We calculated the maximum zone-centre phonon frequency without LO shift, volume per atom and density of 9 crystals of space group P-3m1 with PET-OMat-S in UPET 0.3.1, and the table collects the results.

| crystal | max. phonon at Γ, no LO shift (cm⁻¹) | volume per atom (Å³) | density (g/cm³) |
|---|---|---|---|
| Ni2HgSn | 241.75 | 17.55 | 10.33 |
| Lu2SeO2 | 468.46 | 16.24 | 9.42 |
| Co6Pd | 289.80 | 11.60 | 9.41 |
| TiAlWC | 652.25 | 13.74 | 8.18 |
| Nb2CN | 689.54 | 11.12 | 7.91 |
| TiMo2CN2 | 606.94 | 10.00 | 7.75 |
| CdNiSn2 | 182.11 | 21.95 | 7.73 |
| ZrTi5N6 | 572.48 | 10.03 | 5.72 |
| MnTl2CoCl6 | 259.96 | 26.56 | 4.60 |

The maximum zone-centre phonon frequency without LO shift ranges from 182.11 cm⁻¹ for CdNiSn2 to 689.54 cm⁻¹ for Nb2CN. Comparing any two crystals, the one with the higher maximum zone-centre phonon frequency without LO shift usually has the smaller volume per atom.

The tendency does not hold for TiAlWC and ZrTi5N6. Although TiAlWC has the higher maximum zone-centre phonon frequency without LO shift, 652.25 cm⁻¹ compared with 572.48 cm⁻¹, its volume per atom of 13.74 Å³ is larger than the 10.03 Å³ of ZrTi5N6. Nb2CN and TiMo2CN2 also do not follow the rule. Judged by maximum zone-centre phonon frequency without LO shift, Nb2CN ranks above TiMo2CN2 (689.54 cm⁻¹ against 606.94 cm⁻¹), whereas its volume per atom is larger than that of TiMo2CN2, at 11.12 Å³ compared with 10.00 Å³. The 3 crystals that contain carbon have a mean maximum zone-centre phonon frequency without LO shift of 649.58 cm⁻¹, the others one of 335.76 cm⁻¹. Not all of these crystals have been made, and calculations like these cannot show whether they can be.